# Computed net spin moment per atom and mean nearest-neighbour distance for a set of crystals that contain calcium

We begin with a table of 11 crystals that contain calcium. It shows the net spin moment per atom and mean nearest-neighbour distance of each crystal, calculated in VASP 6.6.1 with PBE.

| crystal | net moment per atom (μB) | mean nearest-neighbour distance (Å) |
|---|---|---|
| CaZrFe2O6 (R32) | 0.000 | 2.004 |
| KCa2OsO6 (Fm-3m) | 0.056 | 2.157 |
| Ca2VSbO6 (P2_1/c) | 0.162 | 2.082 |
| CaVSeO2 (Amm2) | 0.200 | 2.131 |
| Ca2ZrFeO6 (Fm-3m) | 0.200 | 2.065 |
| CaLa2MoO6 (R-3) | 0.200 | 2.138 |
| CaOsS3 (cubic perovskite) | 0.345 | 2.553 |
| Ca2V2O5 (Pbam) | 0.391 | 2.029 |
| CaNbFePbO6 (F-43m) | 0.493 | 2.122 |
| CaZnFe4O8 (R3m) | 0.573 | 1.971 |
| CaEuHfTiO6 (F-43m) | 0.699 | 2.144 |

The net spin moment per atom ranges from 0.000 μB for CaZrFe2O6 to 0.699 μB for CaEuHfTiO6. We find no clear connection between mean nearest-neighbour distance and net spin moment per atom among these crystals.